## Crystals that contain carbon: band gap, static permittivity and maximum zone-centre phonon frequency without LO shift

Calculations with PBEsol, carried out in VASP 6.6.1, yielded the band gap, static permittivity and maximum zone-centre phonon frequency without LO shift of the 6 crystals that contain carbon shown in the table.

<table>
<tr><th>crystal</th><th>structure</th><th>band gap (eV)</th><th>static relative permittivity</th><th>max. phonon at Γ, no LO shift (cm⁻¹)</th></tr>
<tr><td>SiCO4</td><td>P2_1</td><td>6.3</td><td>6.0</td><td>1223</td></tr>
<tr><td>AgCSN</td><td>R3m</td><td>2.1</td><td>5.7</td><td>2192</td></tr>
<tr><td>SrCO3</td><td>Pnma</td><td>4.4</td><td>7.7</td><td>1541</td></tr>
<tr><td>ThCN</td><td>C2/m</td><td>1.3</td><td>19.4</td><td>1849</td></tr>
<tr><td>SiCO4</td><td>F-43m</td><td>5.8</td><td>5.0</td><td>1304</td></tr>
<tr><td>Si7SnC8</td><td>Pm</td><td>1.4</td><td>11.1</td><td>908</td></tr>
</table>

Crystals with a higher static permittivity tend to have a smaller band gap. The tendency is not followed by SiCO4 (P2_1) and AgCSN. Although the static permittivity of SiCO4 (P2_1) is higher (6.0 against 5.7), its band gap is larger than that of AgCSN (6.3 eV against 2.1 eV).

It is usual for PBEsol to give band gaps smaller than the measured values.